Table of surface energy and mean nearest-neighbour distance for films that contain selenium

The data cover 9 films that contain selenium. Their surface energy and mean nearest-neighbour distance were computed in UPET 0.3.1 at the PET-OMAD-S level.

| crystal | crystal structure | film | surface energy (J/m²) | mean nearest-neighbour distance (Å) |
|---|---|---|---|---|
| NaAuSe(11-20) | P6_3/mmc | 4.4 Å | 0.289 | 2.57 |
| CdPbSeS(11-20) | R3m | 8.2 Å | 0.360 | 2.60 |
| Cd2HgTe2Se(11-20) | P3m1 | 6.7 Å | 0.245 | 2.69 |
| SnPb4Se5(11-20) | R-3m | 4.4 Å | 0.258 | 2.80 |
| BiSb3Te5Se(010) | Cm | 4.3 Å | 0.250 | 2.74 |
| Zn3Hg2SeS4(11-20) | R3m | 5.9 Å | 0.329 | 2.32 |
| Zn4SeS3(11-20) | P3m1 | 9.5 Å | 0.409 | 2.29 |
| MgZnSe2(11-20) | P3m1 | 10.2 Å | 0.373 | 2.44 |
| HgCdSe2(11-20) | P3m1 | 6.5 Å | 0.245 | 2.59 |

- A higher surface energy tends to go with a smaller mean nearest-neighbour distance. The rule does not hold for every pair.
- SnPb4Se5(11-20) and HgCdSe2(11-20) form an exception. The surface energy of SnPb4Se5(11-20) is 0.258 J/m², against 0.245 J/m² for HgCdSe2(11-20). The mean nearest-neighbour distance of SnPb4Se5(11-20) is 2.80 Å, which is larger than the 2.59 Å of HgCdSe2(11-20).
- Among these crystals, the mean nearest-neighbour distance is largest for SnPb4Se5(11-20) (2.80 Å). It is smallest for Zn4SeS3(11-20) (2.29 Å).